### Computed formation energy, volume per atom and lattice parameter b for a set of crystals of space group Pm that contain bismuth

This table collects the calculated formation energy, volume per atom and lattice parameter b of 11 crystals of space group Pm that contain bismuth. GPAW 26.7.0 serves for all calculations, which use PBEsol.

```
crystal     formation energy (eV/atom)  volume per atom (Å³)   b (Å)
NbZn2BiN4                      -0.1017                  13.1  3.1758
TaNbBi2O8                      -2.0466                  13.9  3.2074
NiCu4AgBi2                      0.1239                  16.1  3.8817
InAg9AuBi                      -0.0092                  18.0  4.0930
CuAg5Bi2                        0.0909                  19.1  4.6738
InAg7AuBi                       0.0324                  19.3  3.9401
Zr4GeBi7                       -0.3807                  24.9  4.0422
VMnBi2Br2                      -0.1497                  25.2  3.4854
Al2In2BiP3                     -0.1574                  25.3  4.1196
Bi3As5Te6                      -0.0299                  28.2  4.1535
Bi3Sb                           0.0081                  33.4  4.4765
```

The lattice parameter b and the volume per atom follow a common trend: where the lattice parameter b is larger, the volume per atom is usually larger too. InAg9AuBi and VMnBi2Br2 illustrate a departure: the lattice parameter b is 4.0930 Å for InAg9AuBi and 3.4854 Å for VMnBi2Br2, but the volume per atom of InAg9AuBi (18.0 Å³) is smaller than that of VMnBi2Br2 (25.2 Å³). We find a further counterexample in CuAg5Bi2 and Al2In2BiP3. With 4.6738 Å, CuAg5Bi2 has the larger lattice parameter b, while Al2In2BiP3 reaches 4.1196 Å. The volume per atom of CuAg5Bi2, however, is smaller, at 19.1 Å³ compared with 25.3 Å³ for Al2In2BiP3. Of all entries, CuAg5Bi2 shows the largest lattice parameter b, at 4.6738 Å, while NbZn2BiN4 shows the smallest lattice parameter b, at 3.1758 Å.